Table of band gap, density and volume per atom, calculated with r2SCAN in VASP, covering 17 crystals that contain sulfur. Mean atomic masses were taken from the formulae and are not outputs of the runs.

```
crystal     structure  band gap (eV)  density (g/cm³)  volume per atom (Å³)  mean atomic mass (u)
GaInS3         I4/mcm            0.0            4.562                20.436                 56.14
HgSO4           F-43m            2.3            3.286                24.986                 49.44
Pb8Se5S3         P2/m            0.6            7.845                28.426                134.29
KCrS2            R-3m            1.8            3.157                20.412                 38.80
Zn3SO2         Cmc2_1            1.8            5.138                14.017                 43.37
ZrSnS4          I-4m2            1.2            3.612                25.912                 56.36
ScAl2GaS6          R3            1.9            3.252                18.432                 36.10
Fe2S3            R-3c            0.0            5.043                13.689                 41.57
Ba3P2S8         P-3m1            2.4            3.609                25.852                 56.19
PbSnS2           Amm2            0.8            6.348                25.508                 97.51
Mg2TeS         P4/mmm            1.5            3.903                22.151                 52.07
ZnCd2Se2S          Cm            1.3            5.197                25.571                 80.03
CsCSN            Pbcm            4.5            2.947                26.904                 47.75
Cu3AgGe2S6         P1            0.0            4.579                19.224                 53.01
Li2SeS         P6_3mc            0.8            2.917                17.777                 31.23
AgGaS2         I4/mcm            0.3            4.989                20.113                 60.43
CdSn3S4          R-3m            0.2            5.287                23.429                 74.60
```

There is a general tendency here for a larger volume per atom to go with a higher mean atomic mass. Against the trend, CsCSN has a mean atomic mass of 47.75 u, lower than the 60.43 u of AgGaS2, even though its volume per atom of 26.904 Å³ is larger than the 20.113 Å³ of AgGaS2. The volume per atom hardly differs between Ba3P2S8 (25.852 Å³) and PbSnS2 (25.508 Å³), yet the mean atomic mass does: 56.19 u against 97.51 u. Range of volume per atom: from 13.689 Å³ for Fe2S3 up to 28.426 Å³ for Pb8Se5S3.